Crystals that contain magnesium compared by volume per atom, density and formation energy

The volume per atom, density and formation energy listed here for 8 crystals that contain magnesium are calculated values (MACE-MPA-0, MACE). The mean atomic mass follows directly from each formula and is not an output of the calculations.

```
crystal             volume per atom (Å³)  density (g/cm³)  mean atomic mass (u)  formation energy (eV/atom)
Mg2SiPb (P6_3/mmc)                  25.7            4.581                    71                        0.37
CaMg2Ni3H9 (P-3m1)                   7.9            3.821                    18                       -0.32
MgNiPI (Pmm2)                       25.1            3.983                    60                       -0.34
MgScAu6 (P-3m1)                     18.2           14.275                   156                       -0.49
Mg2Cd6Se5S3 (Cm)                    28.0            4.502                    76                       -0.80
Sr2MgIrO6 (Fm-3m)                   12.7            6.376                    49                       -2.21
CaMg3O4 (Pm-3m)                     11.0            3.351                    22                       -2.77
Ca2MgP2O8 (R-3m)                    11.4            3.306                    23                       -2.86
```

Sorting by mean atomic mass roughly sorts by density as well, with higher densities mostly among crystals of higher mean atomic mass. An exception: Mg2Cd6Se5S3 has a higher mean atomic mass than Sr2MgIrO6 (76 u against 49 u), yet its density is lower (4.502 g/cm³ against 6.376 g/cm³). Volume per atom: 28.0 Å³ for Mg2Cd6Se5S3, 12.7 Å³ for Sr2MgIrO6. This difference is why Mg2Cd6Se5S3 is the less dense crystal, although its atoms are heavier.